### Worked example: band gaps of crystals of space group I-42m

In this exercise we work with 9 crystals of space group I-42m, whose band gaps were computed at the WC level in GPAW. Before these calculations, all structures were relaxed with a different method, r2SCAN. Only the mean atomic mass was obtained without calculation, simply from the formula.

| crystal | band gap (eV) | mean atomic mass (u) |
|---|---|---|
| ZnCu2GeTe4 | 0.0 | 97 |
| Cu2HgGeS4 | 0.0 | 66 |
| GaInAg2S4 | 0.3 | 66 |
| CaCu2GeTe4 | 0.6 | 94 |
| AlGaAg2S4 | 1.0 | 55 |
| ScGaAg2S4 | 1.3 | 57 |
| Rb3NbO8 | 2.8 | 40 |
| CaZr2PbO6 | 3.2 | 53 |
| Zr3HfO8 | 4.1 | 48 |

Among the crystals, 3 contain oxygen. Their mean band gap is 3.4 eV, while that of the others is 0.5 eV. If the rows are compared pairwise, the one with the higher mean atomic mass usually has the smaller band gap. Against the tendency, CaCu2GeTe4 combines a higher mean atomic mass than Cu2HgGeS4 (94 u against 66 u) with a band gap that is larger (0.6 eV against 0.0 eV).